For 10 point defects in crystals that contain germanium, the maximum shift of a host atom and maximum gap near the Fermi level were calculated with PBEsol, using GPAW, and the results are collected in the following table.

```
crystal     crystal structure                                                                        defect  max. shift of a host atom (Å)  max. gap near the Fermi level (eV)
GeS2                    I-42d                                                  Ge vacancy, cell of 29 atoms                          0.962                                 2.2
SiGe3Sn2N8                 Pm                                              H interstitial, cell of 29 atoms                          0.700                                 1.1
Ge3SnTe4                   Cm                                                  Sn vacancy, cell of 31 atoms                          0.356                                 0.2
Ge3Sn3N8                 Imm2                                     N vacancy (site 3 of 4), cell of 27 atoms                          0.249                                 0.3
Ge3SnO8                  Immm                                    Ge vacancy (site 2 of 2), cell of 35 atoms                          0.208                                 1.3
SiGe3N4O2                  P1                             Si-on-Ge antisite (site 1 of 3), cell of 30 atoms                          0.188                                 3.2
SiGeO4                   P2_1                                           Si-on-Ge antisite, cell of 24 atoms                          0.149                                 4.2
Ge4SnTe5                   Cm                             Sn-on-Ge antisite (site 2 of 4), cell of 30 atoms                          0.118                                 0.2
SiGe5N8                 F-43m                           N vacancy (next to 3 Ge and 1 Si), cell of 27 atoms                          0.070                                 0.4
SiGe                     C2/m  Si-on-Ge antisite, −1% biaxial strain in the (11-20) plane, cell of 36 atoms                          0.040                                 0.3
```

Comparing the maximum shift of a host atom with the maximum gap near the Fermi level across the table reveals no consistent pattern.